This table covers 14 point defects in crystals that contain sodium. For each crystal it gives the defect formation energy, gap between filled and empty levels and maximum shift of a host atom. The values come from calculations with r2SCAN, run in the unnamed code.

\begin{tabular}{lrrrrr}
\hline
crystal & crystal structure & defect & defect formation energy (eV) & gap between filled and empty levels (eV) & max. shift of a host atom (Å) \\
\hline
Na2TaNbO6 & R3 & Nb vacancy, cell of 39 atoms & 17.84 & 0.531 & 0.204 \\
Na7Al3O8 & P-1 & Al vacancy (site 3 of 3), cell of 35 atoms & 12.18 & 0.216 & 0.802 \\
NaLaZr2O6 & Imm2 & Na-on-La antisite, cell of 40 atoms & 8.70 & 0.000 & 0.273 \\
Na3InP2O8 & C2/m & Na vacancy (6-fold site), cell of 41 atoms & 5.21 & 0.000 & 0.234 \\
NaLaSeO & R3m & Se vacancy, cell of 27 atoms & 4.21 & 1.074 & 0.460 \\
NaMgAs & P4/nmm & Mg vacancy, cell of 47 atoms & 3.44 & 0.000 & 0.236 \\
NaLi3H4 & Pm-3m & Na vacancy, cell of 31 atoms & 3.32 & 0.000 & 0.111 \\
NaMgF3 & Pnma & O interstitial, cell of 41 atoms & 3.30 & 4.413 & 1.076 \\
NaNO3 & R-3c & N vacancy, cell of 29 atoms & 2.95 & 1.793 & 1.030 \\
Na2LiRh3O6 & C2/m & Na vacancy, cell of 35 atoms & 2.61 & 0.000 & 0.442 \\
NaI & rock salt & I vacancy, cell of 31 atoms & 0.82 & 0.496 & 0.073 \\
Na3Ag2Cl5 & Immm & Na interstitial, cell of 31 atoms & 0.01 & 0.000 & 3.461 \\
NaLuSeS & I4\_1md & S-on-Se antisite, cell of 32 atoms & -0.40 & 2.354 & 0.052 \\
NaZnAs & P4/nmm & O interstitial, cell of 25 atoms & -1.55 & 0.833 & 0.532 \\
\hline
\end{tabular}

The defect formation energy does not follow the gap between filled and empty levels in any clear way here. The defects are neutral. Their energies are for atoms exchanged with the pure elements.